The table below lists the mean nearest-neighbour distance, density and effective hole mass of 13 crystals that contain lanthanum, calculated with r2SCAN in VASP.

| crystal | mean nearest-neighbour distance (Å) | density (g/cm³) | hole mass (mₑ) |
|---|---|---|---|
| LaAl2BiO6 (P4/mmm) | 2.0379 | 7.711 | 1.16 |
| LaLuMgO4 (I4mm) | 2.0542 | 7.602 | 2.08 |
| La3In4BiO12 (Pm) | 2.2036 | 7.546 | 2.84 |
| La2TiPbO6 (R-3) | 2.1084 | 6.974 | 0.84 |
| LaY5Ta2O14 (C2/m) | 2.0945 | 6.588 | 1.98 |
| LaAlO3 (I4/mcm) | 2.0302 | 6.531 | 1.45 |
| LaCuTeS (P2_1/c) | 2.5302 | 6.338 | 0.40 |
| La3Y3Nb2O14 (C2) | 2.1148 | 5.909 | 1.75 |
| LaTeF (P6_3mc) | 2.7561 | 5.618 | 0.91 |
| La3Lu4ScS12 (Pm) | 2.6632 | 5.434 | 0.58 |
| NaLaZr2O6 (I-42m) | 2.1822 | 5.391 | 1.25 |
| LaI3 (P6_3/m) | 3.2994 | 5.250 | 0.76 |
| La2ScAlS6 (P4/mmm) | 2.5398 | 4.143 | 0.50 |

- An inverse relation between mean nearest-neighbour distance and density is apparent. Crystals whose mean nearest-neighbour distance is larger generally have a lower density, though not in every case.
- An exception is La3In4BiO12. Its mean nearest-neighbour distance (2.2036 Å) is larger than that of LaAlO3 (2.0302 Å), yet its density, 7.546 g/cm³, is higher than the 6.531 g/cm³ of LaAlO3.
- LaAl2BiO6 shows the highest density in the set, 7.711 g/cm³, while the lowest density, 4.143 g/cm³, is found for La2ScAlS6.
- Of the crystals in the table, 8 contain oxygen. Their density averages 6.782 g/cm³, against 5.357 g/cm³ for the others.

It should be kept in mind that such calculations do not show whether every one of these crystals can be synthesised. Some are known only on paper.